## Crystals of space group P-1 that contain carbon: mean nearest-neighbour distance and minimum optical phonon frequency

Calculations with rVV10 in the unnamed code provided the mean nearest-neighbour distance and minimum optical phonon frequency of 17 crystals of space group P-1 that contain carbon, which are summarized in the table below. Unlike the other columns, the mean atomic mass is taken from the formula and not from the calculations.

```json
[
  {"crystal": "H5C9SClO", "mean atomic mass (u)": 11.57, "mean nearest-neighbour distance (Å)": 1.2760, "min. optical phonon at Γ (cm⁻¹)": 58.1},
  {"crystal": "H5C9Cl", "mean atomic mass (u)": 9.91, "mean nearest-neighbour distance (Å)": 1.2169, "min. optical phonon at Γ (cm⁻¹)": 25.9},
  {"crystal": "H12C22SN2O2", "mean atomic mass (u)": 9.45, "mean nearest-neighbour distance (Å)": 1.2067, "min. optical phonon at Γ (cm⁻¹)": 31.8},
  {"crystal": "H16Se2C11", "mean atomic mass (u)": 10.56, "mean nearest-neighbour distance (Å)": 1.1965, "min. optical phonon at Γ (cm⁻¹)": 34.2},
  {"crystal": "C8NCl4", "mean atomic mass (u)": 19.38, "mean nearest-neighbour distance (Å)": 1.4667, "min. optical phonon at Γ (cm⁻¹)": 35.4},
  {"crystal": "C4S3Br4", "mean atomic mass (u)": 42.17, "mean nearest-neighbour distance (Å)": 1.7405, "min. optical phonon at Γ (cm⁻¹)": 26.2},
  {"crystal": "H3C4N", "mean atomic mass (u)": 8.13, "mean nearest-neighbour distance (Å)": 1.1630, "min. optical phonon at Γ (cm⁻¹)": 31.2},
  {"crystal": "As2H2C9S2Cl2", "mean atomic mass (u)": 23.23, "mean nearest-neighbour distance (Å)": 1.4677, "min. optical phonon at Γ (cm⁻¹)": 30.7},
  {"crystal": "H2SeC10O2F4", "mean atomic mass (u)": 16.27, "mean nearest-neighbour distance (Å)": 1.3313, "min. optical phonon at Γ (cm⁻¹)": 45.0},
  {"crystal": "H8C13", "mean atomic mass (u)": 7.82, "mean nearest-neighbour distance (Å)": 1.1652, "min. optical phonon at Γ (cm⁻¹)": 40.8},
  {"crystal": "TeH5C5N3", "mean atomic mass (u)": 16.77, "mean nearest-neighbour distance (Å)": 1.2196, "min. optical phonon at Γ (cm⁻¹)": 24.4},
  {"crystal": "Te2H3C4NO", "mean atomic mass (u)": 30.57, "mean nearest-neighbour distance (Å)": 1.3786, "min. optical phonon at Γ (cm⁻¹)": 36.6},
  {"crystal": "H2C7S6", "mean atomic mass (u)": 18.56, "mean nearest-neighbour distance (Å)": 1.4485, "min. optical phonon at Γ (cm⁻¹)": 43.8},
  {"crystal": "C4S3Cl4", "mean atomic mass (u)": 26.00, "mean nearest-neighbour distance (Å)": 1.6748, "min. optical phonon at Γ (cm⁻¹)": 42.4},
  {"crystal": "H2SeC6S2I2", "mean atomic mass (u)": 36.23, "mean nearest-neighbour distance (Å)": 1.5092, "min. optical phonon at Γ (cm⁻¹)": 39.4},
  {"crystal": "H2C9S2I2N2", "mean atomic mass (u)": 26.83, "mean nearest-neighbour distance (Å)": 1.4266, "min. optical phonon at Γ (cm⁻¹)": 26.9},
  {"crystal": "C4S3F4", "mean atomic mass (u)": 20.02, "mean nearest-neighbour distance (Å)": 1.5135, "min. optical phonon at Γ (cm⁻¹)": 36.3}
]
```

At the upper end of the minimum optical phonon frequency column stands H5C9SClO with 58.1 cm⁻¹. At the lower end stands TeH5C5N3 with 24.4 cm⁻¹. In this table, the mean nearest-neighbour distance and the minimum optical phonon frequency show no clear relation to each other. Whether each of these crystals can be made is not answered by calculations of this type, and some exist only on paper.